The table lists the effective electron mass and maximum zone-centre phonon frequency without LO shift of 10 crystals of space group P3m1 that contain carbon, calculated with PBEsol in the unnamed code.

| crystal | electron mass (mₑ) | max. phonon at Γ, no LO shift (cm⁻¹) |
|---|---|---|
| Si3CO8 | 0.609 | 1342.8 |
| Si7SnC8 | 0.383 | 940.2 |
| Si5SnC6 | 0.409 | 933.7 |
| Si7GeC8 | 0.359 | 931.0 |
| ZrSi5C6 | 0.845 | 894.1 |
| GeSiC2 | 0.359 | 797.8 |
| SiSnC2 | 0.415 | 795.4 |
| GeC | 0.423 | 774.6 |
| MgZrSeC | 0.886 | 765.9 |
| SnC | 0.086 | 648.6 |

Of these, MgZrSeC has the largest effective electron mass (0.886 mₑ) and SnC the smallest effective electron mass (0.086 mₑ). The effective electron mass gives no clear guide to the maximum zone-centre phonon frequency without LO shift here. The mean effective electron mass is 0.323 mₑ among the 4 crystals that contain tin and 0.580 mₑ among the rest.